For 16 point defects in crystals that contain nitrogen, the change in volume per atom, distance to the site's neighbours and maximum atomic spin moment were calculated with VASP at the r2SCAN level. The results are given in the table.

| crystal | crystal structure | defect | change in volume (%) | mean distance to neighbours (Å) | max. spin moment of an atom (μB) |
|---|---|---|---|---|---|
| SiGe5N8 | Pm | Ga-doped, cell of 28 atoms | 1.020 | 1.88 | 0.19 |
| GaN | zinc blende | 12.5% Cr | 0.611 | 1.96 | 2.86 |
| GaAlN2 | P3m1 | Mn-doped, cell of 48 atoms | 0.574 | 1.97 | 3.60 |
| Si5SnN8 | Pm | 4.17% O | 1.076 | 1.68 | 0.26 |
| AlN | wurtzite | 5.56% C | 1.013 | 1.96 | 0.32 |
| Sn3N4 | P31c | C-doped, cell of 28 atoms | 0.652 | 2.11 | 0.43 |
| ZrN | rock salt | 12.5% V | -2.275 | 2.26 | 2.02 |
| NaNO3 | R-3c | 12.5% Ge | 3.579 | 1.71 | 0.23 |
| LiNO3 | R-3c | Cl-doped, cell of 30 atoms | 9.936 | 2.18 | 0.31 |
| SiGe2Sn3N8 | Pm | 12.5% C | 1.810 | 1.93 | 0.41 |
| MgTiN2 | Pnma | 12.5% V | -0.512 | 2.00 | 0.85 |
| YSc3Al2N6 | Cm | 8.33% C | 1.631 | 2.32 | 0.35 |
| CuCSN | R3m | 25% Co | -1.574 | 1.89 | 1.78 |
| Ta3NbN4O4 | Cm | 8.33% C | 0.655 | 2.00 | 0.30 |
| ScAl2In2N5 | R3m | 25% Cd | 4.534 | 2.22 | 0.61 |
| Ge3Sn3N8 | R-3m | Cr-doped, cell of 28 atoms | 0.082 | 1.92 | 1.99 |

The largest maximum atomic spin moment in the table is found for Mn-doped GaAlN2 (3.60 μB), and the smallest for Ga-doped SiGe5N8 (0.19 μB). A larger change in volume per atom is, in most cases, accompanied by a smaller maximum atomic spin moment. A departure from this tendency is seen for ScAl2In2N5 with 25% Cd and Ta3NbN4O4 with 8.33% C. Although the change in volume per atom of ScAl2In2N5 with 25% Cd (4.534 %) is larger than that of Ta3NbN4O4 with 8.33% C (0.655 %), its maximum atomic spin moment is larger, at 0.61 μB against 0.30 μB. For Cl-doped LiNO3 relative to Ga-doped SiGe5N8, too, the tendency is not observed. With 9.936 % against 1.020 %, the change in volume per atom of Cl-doped LiNO3 is larger, whereas its maximum atomic spin moment of 0.31 μB is larger than the value of 0.19 μB found for Ga-doped SiGe5N8.